In the following table I have gathered the Young's modulus, band gap, transverse speed of sound and maximum zone-centre phonon frequency without LO shift of 12 crystals of space group Pnma, which were obtained from PBEsol calculations carried out in the unnamed plane-wave code.

| crystal | Young's modulus (GPa) | band gap (eV) | transverse speed of sound (km/s) | max. phonon at Γ, no LO shift (cm⁻¹) |
|---|---|---|---|---|
| ScTa3O9 | 215.9 | 2.7 | 3.19 | 903 |
| Lu3NbO7 | 203.2 | 2.8 | 3.02 | 898 |
| NiSi | 222.3 | 0.0 | 3.74 | 410 |
| PdSi | 178.0 | 0.0 | 2.95 | 385 |
| BaZrS3 | 79.7 | 0.6 | 2.63 | 363 |
| AgSbS | 35.7 | 0.0 | 1.53 | 339 |
| Ca3GeS | 57.1 | 0.6 | 2.83 | 299 |
| PdGe | 138.3 | 0.0 | 2.34 | 241 |
| AgSbSe | 31.6 | 0.0 | 1.38 | 222 |
| CaCuBi | 77.8 | 0.0 | 2.02 | 209 |
| LaLuSe3 | 72.0 | 1.7 | 2.00 | 206 |
| LaInSe3 | 55.5 | 0.9 | 1.81 | 202 |

There is a tendency in the table for a higher transverse speed of sound to go together with a higher maximum zone-centre phonon frequency without LO shift, even if not every crystal fits it. Not all crystals fit this pattern, as the case of CaCuBi and AgSbS shows: the transverse speed of sound of CaCuBi is higher (2.02 km/s against 1.53 km/s), while its maximum zone-centre phonon frequency without LO shift is lower (209 cm⁻¹ against 339 cm⁻¹). Taking only the 3 crystals that contain selenium, the mean maximum zone-centre phonon frequency without LO shift is 210 cm⁻¹, while for the remaining crystals it is 450 cm⁻¹.